# Grüneisen parameter, entropy at 298 K, bulk modulus and heat capacity at 300 K across crystals that contain sulfur

This table brings together 19 crystals that contain sulfur and reports their Grüneisen parameter, entropy at 298 K, bulk modulus and heat capacity at 300 K, which we compute with PBEsol in VASP.

| crystal | structure | Grüneisen parameter at 300 K | entropy at 298 K (J/(K·mol of atoms)) | bulk modulus (GPa) | isobaric heat capacity at 300 K (J/(K·mol of atoms)) |
|---|---|---|---|---|---|
| SnPb2SeS2 | P-3m1 | 2.5 | 46 | 57.68 | 25.5 |
| Sc4SN3 | Pm-3m | 2.4 | 19 | 175.38 | 20.9 |
| CdS | NiAs type | 2.2 | 39 | 82.36 | 24.6 |
| CdPb2SeS2 | P-3m1 | 2.2 | 45 | 64.70 | 25.1 |
| YPbS2 | P4/mmm | 2.1 | 39 | 74.76 | 24.9 |
| YSc3S4 | Pm-3m | 1.9 | 28 | 107.35 | 23.4 |
| Ni3S2 | R32 | 1.6 | 24 | 147.65 | 22.6 |
| Ca3PbS4 | Pm-3m | 1.5 | 32 | 61.33 | 23.8 |
| Fe2Se3S | Pm | 1.5 | 23 | 145.12 | 22.3 |
| FeS2 | Pa-3 | 1.5 | 17 | 182.74 | 20.3 |
| Ba5Se4S | Immm | 1.4 | 45 | 41.36 | 24.8 |
| Rb2S | antifluorite | 1.4 | 47 | 17.63 | 25.3 |
| K4Li4Se3S | I4mm | 1.4 | 33 | 26.91 | 23.8 |
| Na4SeS | P4/mmm | 1.3 | 34 | 27.93 | 24.4 |
| CuAsS | Pnma | 1.0 | 33 | 79.20 | 23.1 |
| ZnBeS2 | P3m1 | 0.8 | 23 | 85.42 | 20.7 |
| ZnCd3S4 | P-43m | 0.6 | 35 | 65.89 | 23.0 |
| GeS2 | I-42d | 0.5 | 30 | 21.58 | 22.2 |
| CdHgS2 | P-4m2 | 0.4 | 40 | 60.88 | 23.3 |

FeS2 has the highest bulk modulus in the table, 182.74 GPa, and Rb2S the lowest, 17.63 GPa. Crystals with a higher entropy at 298 K tend to have a lower bulk modulus.

Compare CdPb2SeS2 with GeS2: the entropy at 298 K of CdPb2SeS2, 45 J/(K·mol of atoms), exceeds that of GeS2, 30 J/(K·mol of atoms), yet the bulk modulus of CdPb2SeS2, 64.70 GPa, is higher than the 21.58 GPa of GeS2. A further exception involves CdS and Ca3PbS4. The entropy at 298 K of CdS is higher than that of Ca3PbS4 (39 J/(K·mol of atoms) versus 32 J/(K·mol of atoms)), but the bulk modulus of CdS, at 82.36 GPa, is higher than the 61.33 GPa of Ca3PbS4.